A computational survey of band gaps in crystals that contain aluminium

This table collects PBEsol results for the band gaps of 13 crystals that contain aluminium. I performed the calculations with Quantum ESPRESSO 7.5. All structures were relaxed with r2SCAN prior to the calculations reported here. Note on the mass column: these values follow from the formulas and were not computed.

| crystal | structure | mean atomic mass (u) | band gap (eV) |
|---|---|---|---|
| Al3WN2 | Imm2 | 48.80 | 0.00 |
| GaAlAs2 | P3m1 | 61.64 | 0.80 |
| ZrAl3 | I4/mmm | 43.04 | 0.00 |
| AlIn3P2N2 | Cmm2 | 57.68 | 0.00 |
| AlP | wurtzite | 28.98 | 1.83 |
| YScAl2N4 | Cm | 30.48 | 0.95 |
| TaAlPb2O6 | Pmm2 | 71.83 | 1.52 |
| Al5Ga3As8 | P3m1 | 58.97 | 0.85 |
| AlGa2As2P | Pm | 57.87 | 1.13 |
| AlGa2As2N | Pm | 55.05 | 0.00 |
| AlSb | zinc blende | 74.37 | 1.16 |
| LaAlAu | P6_3/mmc | 120.95 | 0.00 |
| AlGaIn8Sb10 | Cm | 111.64 | 0.00 |

I find no clear relation between the band gap and the mean atomic mass in this set.

The band gaps from PBEsol should be read as lower than what experiments usually find. These calculations do not show whether all of these crystals can be made, and some of them exist only on paper.